Calculated band gap and electron affinity (method LDA, code CP2K) are tabulated for 8 sheets that contain sulfur. The structures used here come from an earlier relaxation with PBE+D3(BJ).

```
crystal          form  band gap (eV)  electron affinity (eV)
As2S3        2 layers           1.79                     3.6
MoS2     single layer           1.81                     4.2
GaS          3 layers           1.49                     4.3
InS          5 layers           1.18                     4.5
AgSO3F   single layer           2.13                     4.9
SnS2         2 layers           1.29                     5.6
SiSn3S8      2 layers           1.04                     5.7
ZrSn2S6      2 layers           0.69                     6.0
```

Electron affinity and band gap mostly move in opposite directions in this set. The trend does not hold for AgSO3F compared with As2S3. With an electron affinity of 4.9 eV against 3.6 eV, AgSO3F still has the larger band gap, 2.13 eV against 1.79 eV.

ZrSn2S6 marks the upper end of the electron affinity range with 6.0 eV, and As2S3 the lower end with 3.6 eV. The 3 crystals that contain tin have a mean electron affinity of 5.8 eV. For the others, the mean is 4.3 eV.